### Table of maximum gap near the Fermi level and maximum atomic spin moment for aluminium vacancies

Calculations with PBE in SIESTA gave the maximum gap near the Fermi level and maximum atomic spin moment shown below for 8 aluminium vacancies. The crystal structures were relaxed beforehand with a different method, PBEsol.

```
crystal    crystal structure                                                                defect  max. gap near the Fermi level (eV)  max. spin moment of an atom (μB)
AlBN2                   P3m1  Al vacancy, −1% biaxial strain in the (0001) plane, cell of 35 atoms                                3.22                             0.690
GaAlN2                  P3m1                                          Al vacancy, cell of 35 atoms                                2.21                             0.665
Al2GaInO6                 Cm                            Al vacancy (6-fold site), cell of 29 atoms                                2.50                             0.664
GaAl3N4                P-43m                                          Al vacancy, cell of 31 atoms                                2.49                             0.628
Al2CdS4                  I-4                            Al vacancy (site 2 of 2), cell of 34 atoms                                2.47                             0.585
AlGaO3                   R-3                                          Al vacancy, cell of 39 atoms                                3.67                             0.388
LiAlO2                  R-3m                                          Al vacancy, cell of 27 atoms                                6.19                             0.381
AlGa2As3                Imm2                                          Al vacancy, cell of 29 atoms                                0.89                             0.228
```

The data give no clear link between the maximum gap near the Fermi level and the maximum atomic spin moment. For the 3 crystals that contain nitrogen, the mean maximum atomic spin moment is 0.661 μB, compared with 0.449 μB for the others. The maximum atomic spin moment is largest for the Al vacancy in AlBN2, at 0.690 μB, and smallest for the Al vacancy in AlGa2As3, at 0.228 μB.